### Films that contain hafnium: work function and density of states near the Fermi level

What follows are calculated work function and density of states near the Fermi level for 12 films that contain hafnium. I did the calculations in the unnamed code at the HSE06 level. The atomic positions and cells were taken from a prior PBEsol relaxation.

| crystal | crystal structure | film | work function (eV) | DOS within 0.2 eV of the Fermi level (states/eV per atom) |
|---|---|---|---|---|
| HfTi3Pd2(101) | – | 12 Å, Hf at the surface | 3.21 | 0.64 |
| Hf3Ta2NbSi4(100) | – | 14 Å, Nb at the surface | 4.28 | 0.56 |
| Hf2In5(100) | – | 10 Å, In at the surface | 3.81 | 0.56 |
| Zr2Hf13Si10(101) | – | 8 Å, Zr at the surface | 3.65 | 0.54 |
| ZrHf3Ta2Si4(100) | – | 14 Å, Zr at the surface | 3.74 | 0.53 |
| Hf2Ge2SbP(100) | – | 8 Å, P at the surface | 4.30 | 0.45 |
| Hf2AsP(11-20) | P6_3/mmc | 5.5 Å | 3.95 | 0.29 |
| Hf5Ge3Pb2Te5(100) | – | 10 Å, Pb at the surface | 4.28 | 0.23 |
| Hf5V2B14(10-11) | – | 15 Å, V at the surface | 4.76 | 0.16 |
| Hf5Ti2B14(10-11) | – | 15 Å, Ti at the surface | 4.71 | 0.15 |
| Zr2HfB6(10-11) | – | 13 Å, Hf at the surface | 4.35 | 0.15 |
| Zr2Hf5B14(10-11) | – | 15 Å, Zr at the surface | 4.09 | 0.14 |

As far as I can see, work function tends to drop as density of states near the Fermi level rises in this set. Hf2Ge2SbP(100) and Zr2Hf5B14(10-11) don't fit the trend. Although Hf2Ge2SbP(100) has the higher density of states near the Fermi level (0.45 states/eV per atom versus 0.14 states/eV per atom), its work function is larger: 4.30 eV against 4.09 eV. Hf3Ta2NbSi4(100) and ZrHf3Ta2Si4(100) likewise do not fit. Although the density of states near the Fermi level of Hf3Ta2NbSi4(100) is higher (0.56 states/eV per atom versus 0.53 states/eV per atom), Hf3Ta2NbSi4(100) has a work function of 4.28 eV, which is larger than the 3.74 eV I got for ZrHf3Ta2Si4(100). The density of states near the Fermi level ranges from 0.14 states/eV per atom for Zr2Hf5B14(10-11) up to 0.64 states/eV per atom for HfTi3Pd2(101).